Table of lattice parameter a and lattice parameter b for crystals of space group P2/m that contain nitrogen

The table lists the lattice parameter a and lattice parameter b of 9 crystals of space group P2/m that contain nitrogen, calculated with PBEsol in Quantum ESPRESSO.

```
crystal   a (Å)  b (Å)
TiCrN2     4.98   2.96
ZrTi7N8    5.21   3.01
Ta2WMoCN   5.31   3.05
HfTiN2     5.34   3.10
YGa5N6     5.30   3.10
Sc5AlN6    5.41   3.12
Sc5GaN6    5.44   3.13
ZrNb2N3    5.44   3.14
Sc5InN6    5.51   3.19
```

On the whole, the lattice parameter b is larger where the lattice parameter a is larger, although the tendency is not strict. The tendency does not hold for Ta2WMoCN compared with YGa5N6. With lattice parameter a values of 5.31 Å and 5.30 Å, their lattice parameters b are 3.05 Å and 3.10 Å, so the lattice parameter b of Ta2WMoCN is smaller.

The largest lattice parameter b in the table is found for Sc5InN6 (3.19 Å), the smallest for TiCrN2 (2.96 Å). A steady increase of the lattice parameter b is seen when one element is replaced by the next in its group: Sc5AlN6 3.12 Å, Sc5GaN6 3.13 Å, Sc5InN6 3.19 Å. The 3 crystals that contain titanium have a mean lattice parameter b of 3.02 Å, the others one of 3.12 Å.